Density, elastic constant C44 and transverse speed of sound across a set of crystals of space group P-4m2

I ran PET-OMat-S+D3(BJ) calculations in UPET 0.3.1 for 13 crystals of space group P-4m2, and the table gives the resulting density, elastic constant C44 and transverse speed of sound.

| crystal | density (g/cm³) | C44 (GPa) | transverse speed of sound (km/s) |
|---|---|---|---|
| Mg2SeS | 2.762 | 23.1 | 2.41 |
| AlGaIn2As4 | 5.081 | 39.5 | 2.42 |
| Zn2SeS | 4.775 | 42.3 | 2.53 |
| Cd2SeS | 5.183 | 21.9 | 1.71 |
| Ga3InSb4 | 5.556 | 33.7 | 2.13 |
| AlInBi2 | 6.582 | 23.4 | 1.60 |
| AlInAs2 | 4.757 | 40.8 | 2.54 |
| Hg2SeS | 7.679 | 22.9 | 1.43 |
| AlGaIn2Sb4 | 5.296 | 29.1 | 2.00 |
| ZrTiCo2Sb2 | 7.981 | 67.1 | 3.21 |
| Al4AsP3 | 2.745 | 58.1 | 4.02 |
| ZrTiCo2Bi2 | 10.067 | 51.7 | 2.61 |
| AlGaIn2P4 | 4.111 | 49.0 | 2.99 |

Crystals with a higher transverse speed of sound mostly had a higher elastic constant C44 as well. Mg2SeS and AlGaIn2Sb4 did not fit this. The transverse speed of sound of Mg2SeS was higher (2.41 km/s against 2.00 km/s), but its elastic constant C44 was lower, 23.1 GPa against 29.1 GPa. The 3 crystals that contain arsenic had a mean transverse speed of sound of 2.99 km/s, against 2.26 km/s for the rest.